### Calculated values of volume per atom and density: crystals that contain titanium

The table lists the volume per atom and density of 11 crystals that contain titanium, calculated with vdW-DF3-opt2 in Quantum ESPRESSO 7.5. Mean atomic masses are taken from the chemical formula rather than from the calculations.

| crystal | volume per atom (Å³) | mean atomic mass (u) | density (g/cm³) |
|---|---|---|---|
| Ti3TaCu2 (P4/mmm) | 15.110 | 75.3 | 8.273 |
| HfTi3Ge2 (I4mm) | 16.717 | 77.9 | 7.737 |
| Ti3Mo2 (R-3m) | 15.899 | 67.1 | 7.008 |
| Ti3Cu2Mo (P4/mmm) | 14.612 | 61.1 | 6.944 |
| Ti3Al2W (P4/mmm) | 15.957 | 63.6 | 6.615 |
| TiNi6Si4 (P-6m2) | 11.866 | 46.6 | 6.518 |
| Sr2TiSnO6 (I4/m) | 12.669 | 43.8 | 5.738 |
| Ti3MoSi2 (Fmm2) | 14.978 | 49.3 | 5.464 |
| Ti4CN3 (Cmmm) | 9.584 | 30.7 | 5.317 |
| TiSiC2 (Pmc2_1) | 11.395 | 25.0 | 3.642 |
| TiGeN2O (Cc) | 15.433 | 32.9 | 3.540 |

Ti3TaCu2 has the highest density in the table, at 8.273 g/cm³, while TiGeN2O has the lowest, at 3.540 g/cm³. There is a broad tendency for the mean atomic mass and the density to rise together, with some exceptions. HfTi3Ge2 does not follow this pattern: its mean atomic mass is higher than that of Ti3TaCu2 (77.9 u against 75.3 u), yet its density is lower (7.737 g/cm³ against 8.273 g/cm³). Density is mean atomic mass over volume per atom. For HfTi3Ge2 the volume per atom is 16.717 Å³ and for Ti3TaCu2 it is 15.110 Å³, and this difference outweighs the heavier atoms of HfTi3Ge2, which is why HfTi3Ge2 is the less dense of the pair.